The basal-plane phonon-limited resistivity at 300 K, electron mean free path at 300 K, electron–phonon coupling constant and volume per atom below are computed values. We got them with r2SCAN in the unnamed plane-wave code, for 9 crystals that contain copper.

| crystal | structure | basal-plane phonon-limited resistivity at 300 K (μΩ cm) | electron mean free path at 300 K (nm) | electron–phonon coupling λ | volume per atom (Å³) |
|---|---|---|---|---|---|
| Zr3Al3Cu2Rh | P-62m | 76.7 | 3 | 0.5 | 16.8 |
| Ti2AlCu | P4/mmm | 29.4 | 5 | 0.4 | 15.0 |
| TaAl6Cu | P4/mmm | 23.3 | 5 | 0.9 | 15.2 |
| Nb3Cu2 | I4/mmm | 19.5 | 6 | 0.5 | 15.6 |
| SrCuAgGe2 | I-4m2 | 16.2 | 11 | 0.3 | 20.0 |
| Cu5Pt3 | R-3m | 8.0 | 15 | 0.2 | 13.2 |
| InNi2Cu | I4/mmm | 6.3 | 23 | 0.1 | 12.9 |
| AlCu3 | P6_3/mmc | 5.0 | 20 | 0.3 | 12.1 |
| NiCu2 | I4/mmm | 2.9 | 26 | 0.1 | 11.0 |

Put the basal-plane phonon-limited resistivity at 300 K next to the volume per atom. Mostly, when one goes up, so does the other. Here's an exception. The basal-plane phonon-limited resistivity at 300 K of Ti2AlCu, 29.4 μΩ cm, is higher than the 16.2 μΩ cm of SrCuAgGe2. Even so, the volume per atom of Ti2AlCu is smaller: 15.0 Å³, where SrCuAgGe2 has 20.0 Å³. For the volume per atom, the two ends are SrCuAgGe2 at 20.0 Å³ and NiCu2 at 11.0 Å³.